Mean nearest-neighbour distance and surface energy computed for a set of films with (010) faces

We ran PET-OMAD-S calculations in UPET on 12 films with (010) faces and collected their mean nearest-neighbour distance and surface energy in the table below.

\begin{tabular}{lrrrr}
\hline
crystal & crystal structure & film & mean nearest-neighbour distance (Å) & surface energy (J/m²) \\
\hline
HfTiSi2(010) & P2\_1/m & 3.7 Å & 2.50 & 2.1 \\
InSn(010) & C2/m & 11.8 Å & 3.18 & 0.5 \\
AlCu3(010) & P2\_1/m & 5.4 Å & 2.42 & 1.7 \\
Ca2AgGe(010) & Amm2 & 7.7 Å & 2.81 & 0.7 \\
Cd2SnO4(010) & Pbam & 9.9 Å & 2.10 & 0.9 \\
Sr2Si(010) & Pnma & 10.3 Å & 3.07 & 0.6 \\
TiSiO4(010) & Cmmm & 12.6 Å & 1.80 & 1.0 \\
Sc3AlN4(010) & C2/m & 7.8 Å & 2.04 & 2.8 \\
TiPdSi2(010) & P2\_1/m & 5.3 Å & 2.45 & 1.4 \\
PdPtSi2(010) & Pmc2\_1 & 6.1 Å & 2.36 & 2.1 \\
MgCd2S3(010) & Imm2 & 18.4 Å & 2.46 & 0.4 \\
CsI3(010) & Pnma & 6.8 Å & 3.13 & 0.0 \\
\hline
\end{tabular}

There is a rough trend in the table: a higher surface energy mostly comes with a smaller mean nearest-neighbour distance. An exception to watch for is HfTiSi2(010). Its surface energy of 2.1 J/m² is above the 0.9 J/m² of Cd2SnO4(010), and still its mean nearest-neighbour distance (2.50 Å) is larger than that of Cd2SnO4(010) (2.10 Å).